We begin with a table of 14 crystals that contain cobalt and their net spin moments per atom. The values come from calculations with HSE06, carried out in the unnamed plane-wave code. The crystal structures were relaxed beforehand with r2SCAN, a different method from the one used for these values. Unlike the other columns, the mean atomic mass does not come from the calculations but from the formula of each crystal.

```
crystal,structure,net moment per atom (μB),mean atomic mass (u)
Fe2CoO4,spinel,1.86,33.52
FeCo4Ni4,I4/mmm,1.58,58.48
FeCoRuGe,P3m1,1.26,72.12
CoPt3,Cu3Au type,0.82,161.04
Ca2Co2O5,Pbam,0.44,30.89
In2CoF4,I4/mmm,0.43,52.08
MgCd2CoO4,P3m1,0.38,46.51
Be3CoO4,I-42m,0.38,18.75
TiCoF6,Fm-3m,0.38,27.60
Ga4Co6GeSn3,C2,0.37,75.80
Ga2Co3GeSn,C2/c,0.37,72.51
LiCoF4,P2_1/c,0.33,23.64
Al3Co8Si5,P1,0.31,43.30
AlCo2Si,P2_1,0.28,43.23
```

- The net spin moment per atom of Fe2CoO4, 1.86 μB, is the largest in the table, while that of AlCo2Si, 0.28 μB, is the smallest.
- In this table the mean atomic mass and the net spin moment per atom show no clear relation to each other.
- Among the crystals, 3 contain iron. Their mean net spin moment per atom is 1.57 μB, against 0.41 μB for the other crystals.
- A similar mean atomic mass does not mean a similar net spin moment per atom. FeCoRuGe (72.12 u) and Ga2Co3GeSn (72.51 u) show this, with net spin moments per atom of 1.26 μB and 0.37 μB.